The table below lists the band gap and density of 13 crystals that contain cadmium, calculated with r2SCAN in GPAW 26.7.0. The mean atomic mass is not a result of the calculations. It follows directly from the chemical formula.

| crystal | structure | mean atomic mass (u) | band gap (eV) | density (g/cm³) |
|---|---|---|---|---|
| Sr4MgCdSi4O14 | P-4 | 34 | 4.53 | 4.0 |
| MgIn4CdS8 | F-43m | 61 | 2.10 | 4.4 |
| CdZnS2 | R3m | 60 | 1.79 | 4.5 |
| CdCu2SiSeS3 | Cm | 55 | 1.22 | 4.6 |
| Nb2Cd3P4 | P-43m | 72 | 0.00 | 5.4 |
| CdF2 | rutile | 50 | 3.49 | 5.5 |
| MgCd2O3 | P3m1 | 50 | 0.27 | 5.5 |
| CdHgS2 | P-4m2 | 94 | 0.65 | 6.1 |
| CdPbAsP | I2_12_12_1 | 106 | 0.00 | 6.2 |
| BaMgCdTeO6 | F-43m | 50 | 0.85 | 6.6 |
| Cd2TeSe | P4/mmm | 108 | 0.00 | 7.0 |
| CdHg3Se4 | P-43m | 129 | 0.00 | 7.2 |
| CdCu2 | I4_1/amd | 80 | 0.00 | 9.2 |

As a rule, though not without exception, a crystal with a larger band gap has a lower density. An exception: BaMgCdTeO6 has a larger band gap than Nb2Cd3P4 (0.85 eV and 0.00 eV), but the density of BaMgCdTeO6, 6.6 g/cm³, is higher than that of Nb2Cd3P4, 5.4 g/cm³. For the 4 entries that contain sulfur, the density averages 4.9 g/cm³. For all other entries it averages 6.3 g/cm³.